Computed formation energy, volume per atom and band gap of crystals of 5 elements

The table lists the formation energy, volume per atom and band gap of 11 crystals of 5 elements, calculated with PBEsol in Quantum ESPRESSO.

```
crystal               formation energy (eV/atom)  volume per atom (Å³)  band gap (eV)
LaY3Ta2Nb2O16 (C2)                         −3.29                12.405           3.69
KSrZrNbO6 (P4/nmm)                         −2.98                13.437           1.04
Ba3VGa3Si2O14 (P321)                       −2.62                13.668           1.97
SrCaScIrO6 (F-43m)                         −2.44                12.383           0.00
Y2Nb2SeSN4 (P3m1)                          −1.46                14.909           0.00
ZrHfCo4Si2Ge2 (Amm2)                       −0.68                13.526           0.00
HfTi2VSi4Ge4 (C222)                        −0.51                14.773           0.00
Ti2CoCu2Pt2Ru (Pmmm)                       −0.50                13.102           0.00
ZrTi2VSi2Ge2 (Pmmm)                        −0.48                15.241           0.00
Al2GaInSb2As2 (Fmm2)                       −0.19                26.973           0.24
CuAgHgSnTe4 (I-4)                          −0.09                31.251           0.00
```

The table shows a tendency for the volume per atom to increase with the formation energy. Ti2CoCu2Pt2Ru and Ba3VGa3Si2O14 go against this tendency: Ti2CoCu2Pt2Ru has the higher formation energy (−0.50 eV/atom against −2.62 eV/atom), yet its volume per atom is smaller (13.102 Å³ against 13.668 Å³). Of the crystals, 4 contain oxygen. Their mean volume per atom is 12.973 Å³, compared with 18.539 Å³ for the rest. SrCaScIrO6 shows the smallest volume per atom, 12.383 Å³, and CuAgHgSnTe4 the largest, 31.251 Å³.

The band gaps here come from PBEsol, which usually gives smaller values than experiment.